**Computed change in volume per atom, distance to the site's neighbours, substitution energy and maximum gap near the Fermi level for point defects in crystals that contain zinc**

What follows is a set of 13 point defects in crystals that contain zinc, with the change in volume per atom, distance to the site's neighbours, substitution energy and maximum gap near the Fermi level of each worked out by calculation with HSE06 in the unnamed code.

```
crystal	crystal structure	defect	change in volume (%)	mean distance to neighbours (Å)	substitution energy (eV)	max. gap near the Fermi level (eV)
HgZnTe2	I-42d	Sb-doped, cell of 32 atoms	-0.2	2.6865	1.56	0.79
ZrZnN2	P3m1	Ge-doped, cell of 36 atoms	3.2	2.5357	4.27	0.94
ZnAg2GeTe4	I-4	Si-doped, cell of 32 atoms	-0.5	2.5363	-0.09	1.03
Cu2ZnSnS4	I-42m	Hf-doped, cell of 32 atoms	0.1	2.4073	-2.90	1.50
ZnSe	wurtzite	Pb-doped, cell of 36 atoms	3.2	2.8687	1.75	1.59
ZnGeO3	Pnma	P-doped, cell of 40 atoms	4.5	2.2820	6.72	1.69
ZnO	wurtzite	Se-doped, cell of 36 atoms	2.5	2.2376	5.13	1.81
Zn3Cd2Se4S	R3m	Mg-doped, cell of 40 atoms	-0.6	2.4909	-1.49	1.87
ZnTe	wurtzite	Ag-doped, cell of 36 atoms	0.4	2.7516	1.73	2.01
ZnGa2O4	spinel	As-doped, cell of 28 atoms	2.4	2.1182	4.13	2.14
ZnS	P6_3mc	Te-doped, cell of 32 atoms	2.6	2.5564	1.26	2.73
TiZnO3	R-3	Hg-doped, cell of 40 atoms	2.3	2.3186	3.27	4.48
ZnAl2O4	spinel	S-doped, cell of 28 atoms	4.7	2.2214	4.79	4.52
```

On the whole, crystals with a higher substitution energy also have a larger change in volume per atom, though the rule is not strict. One pair that breaks the pattern is Hg-doped TiZnO3 and Te-doped ZnS. Although Hg-doped TiZnO3 has a higher substitution energy (3.27 eV, compared with 1.26 eV for Te-doped ZnS), its change in volume per atom is smaller (2.3 %, compared with 2.6 %). Among the 3 crystals that contain tellurium, the mean change in volume per atom comes to -0.1 %, whereas the other crystals average 2.5 %.